In this section I turn to 21 crystals that contain antimony. Their volume per atom, formation energy and density, as listed below, come from calculations with PET-OMAD-S that I carried out in UPET 0.3.1.

| crystal | structure | volume per atom (Å³) | formation energy (eV/atom) | density (g/cm³) |
|---|---|---|---|---|
| InAu4Sb | R3 | 19.6 | -0.035 | 14.453 |
| NaAu4Sb2 | R-3m | 21.7 | -0.086 | 11.533 |
| YOs4Sb12 | Im-3 | 23.6 | -0.108 | 9.549 |
| TaZnSb2 | R3m | 28.8 | 0.576 | 7.052 |
| SnSb | NiAs type | 28.5 | 0.007 | 7.012 |
| GaSb | I-4m2 | 22.9 | 0.016 | 6.951 |
| Ge7SnSb4 | P2 | 22.3 | 0.165 | 6.919 |
| CdRuSbP | R3m | 22.4 | 0.061 | 6.780 |
| Ga5Sb4N | P4/mmm | 21.6 | 0.321 | 6.537 |
| In2SbN | P-4m2 | 23.6 | 0.231 | 6.421 |
| Mg4Ag4SbAs3 | P-43m | 20.6 | -0.223 | 5.891 |
| AlGa4SbN6 | P3m1 | 12.1 | -0.483 | 5.835 |
| CsAg2SbTe4 | I-42m | 35.6 | -0.150 | 5.713 |
| Ba3SbN | P6_3/mmc | 32.2 | -0.878 | 5.643 |
| Ga7SbAs6 | I-4m2 | 23.5 | -0.274 | 5.348 |
| Ba2AuSbS4 | Pmmm | 28.0 | -0.936 | 5.340 |
| SrGeSb | R3 | 30.2 | -0.460 | 5.173 |
| Al2Ga3Sb3As2 | R3m | 26.2 | -0.214 | 4.939 |
| Ga8SbAs2P5 | R3m | 21.7 | -0.316 | 4.713 |
| Al5GaSb2As4 | P3m1 | 24.9 | -0.276 | 4.161 |
| Ca3SbP | Pmm2 | 33.6 | -0.908 | 2.701 |

Of the crystals in the table, TaZnSb2 has the highest formation energy, 0.576 eV/atom, and Ba2AuSbS4 the lowest, -0.936 eV/atom. I find that formation energy and density tend to rise together: where the formation energy is higher, the density is usually higher as well. I note an exception in Ga5Sb4N and NaAu4Sb2. Although Ga5Sb4N has a higher formation energy (0.321 eV/atom) than NaAu4Sb2 (-0.086 eV/atom), its density of 6.537 g/cm³ is lower than the 11.533 g/cm³ found for NaAu4Sb2.